For 17 crystals of three elements I have put together the formation energy, net spin moment per atom and band gap on the k-point mesh below. None of these numbers are measured. They come from PBE+U calculations run in VASP. A gap below 0.1 eV counts as zero.

| crystal | structure | formation energy (eV/atom) | net moment per atom (μB) | gap on the k-point mesh (eV) |
|---|---|---|---|---|
| EuPdGe2 | Immm | −0.634 | 1.773 | 0.00 |
| GdPt3Ge | P4/nmm | −0.857 | 1.417 | 0.00 |
| Eu5Ag19B6 | P6/mmm | 0.184 | 1.221 | 0.00 |
| EuGa2Se4 | Cccm | −1.309 | 1.000 | 1.41 |
| GdGa7Cu3 | R-3c | −0.261 | 0.645 | 0.00 |
| SrMnF5 | P2_12_12_1 | −3.423 | 0.571 | 2.19 |
| Cr3PbO7 | P2_1/m | −1.899 | 0.546 | 0.00 |
| Cr2SnO6 | Aea2 | −1.877 | 0.444 | 0.53 |
| Ba2CrO4 | Pnma | −2.769 | 0.286 | 1.90 |
| GdCo9As2 | I4_1/amd | −0.150 | 0.194 | 0.00 |
| Rb2NiF5 | Cmcm | −2.524 | 0.125 | 1.86 |
| Li2GdCu9 | P4/mbm | −0.112 | 0.000 | 0.00 |
| Fe3Pb2O5 | P2/m | −1.346 | 0.000 | 1.81 |
| Ba2Mn3F10 | C2/m | −3.446 | 0.000 | 3.86 |
| Fe3SeO6 | P-1 | −1.378 | 0.000 | 0.91 |
| K3Fe2F7 | I4/mmm | −2.843 | 0.000 | 3.42 |
| Mn2SnO5 | Cmcm | −1.952 | 0.000 | 0.94 |

The band gap on the k-point mesh and the formation energy mostly move in opposite directions here, with a larger band gap on the k-point mesh usually meaning a lower formation energy. An example that does not fit is EuGa2Se4, whose band gap on the k-point mesh of 1.41 eV is larger than the 0.00 eV of Cr3PbO7, while its formation energy, at −1.309 eV/atom, is higher than the −1.899 eV/atom of Cr3PbO7. Another pair that does not fit is Fe3Pb2O5 and Cr2SnO6. Although Fe3Pb2O5 has the larger band gap on the k-point mesh, at 1.81 eV versus 0.53 eV, its formation energy is higher: −1.346 eV/atom against −1.877 eV/atom for Cr2SnO6. If you separate out the 4 crystals that contain fluorine, their mean band gap on the k-point mesh is 2.83 eV, compared with 0.58 eV for the rest.